Listed here are 9 crystals that contain iron with their density, mean nearest-neighbour distance and net spin moment per atom, all calculated with PBEsol using VASP 6.6.1.

| crystal | structure | density (g/cm³) | mean nearest-neighbour distance (Å) | net moment per atom (μB) |
|---|---|---|---|---|
| Ba2FeCuO6 | Fm-3m | 6.7 | 2.08 | 0.4 |
| FeCoBi2O6 | P4mm | 8.9 | 1.97 | 0.4 |
| LaSc2FeO6 | R3 | 5.2 | 2.06 | 0.5 |
| Sc2FeBiO6 | Cm | 4.4 | 1.93 | 0.5 |
| Cr3Ga2Fe3 | Amm2 | 8.2 | 2.43 | 0.7 |
| FeCoNi4Pt6 | I4/mmm | 16.3 | 2.61 | 0.8 |
| FeCoNiPt | Cm | 12.8 | 2.51 | 1.3 |
| Mn2FePd4Pt | Pmm2 | 11.6 | 2.65 | 1.5 |
| MnFe4 | Fmmm | 8.6 | 2.40 | 1.9 |

Of the crystals listed, 4 contain oxygen. Their mean net spin moment per atom is 0.5 μB, compared with 1.2 μB for the others. Crystals with a larger mean nearest-neighbour distance tend to have a larger net spin moment per atom as well. One departure from the tendency involves FeCoNi4Pt6 and MnFe4. Although FeCoNi4Pt6 has the larger mean nearest-neighbour distance of the two, at 2.61 Å against 2.40 Å, its net spin moment per atom of 0.8 μB is smaller than the 1.9 μB of MnFe4.

Calculations of this kind do not show whether all of these crystals can be made, and some of them exist only on paper.